This table gives calculated mean nearest-neighbour distance and surface energy of 7 films that contain gold. The calculations were done with PET-OMAD-S in UPET 0.3.1.

| crystal | crystal structure | film | mean nearest-neighbour distance (Å) | surface energy (J/m²) |
|---|---|---|---|---|
| CuAuPdSn2(11-20) | P3m1 | 4.4 Å | 2.65 | 0.756 |
| Li2Au5(100) | C2/m | 9.4 Å | 2.69 | 0.790 |
| NiAu3(111) | Cu3Au type | 9.2 Å | 2.72 | 1.164 |
| AuRhPb4(100) | I422 | 7.0 Å | 2.76 | 0.445 |
| CuAuSn4Bi4(100) | C2 | 13.2 Å | 2.77 | 0.454 |
| BaAu5(10-10) | P6/mmm | 4.0 Å | 2.80 | 1.125 |
| InAu(110) | P4/mmm | 15.6 Å | 2.89 | 0.461 |

The table shows no clear relation between mean nearest-neighbour distance and surface energy. At 1.164 J/m², the surface energy of NiAu3(111) is the highest in the table. At 0.445 J/m², that of AuRhPb4(100) is the lowest.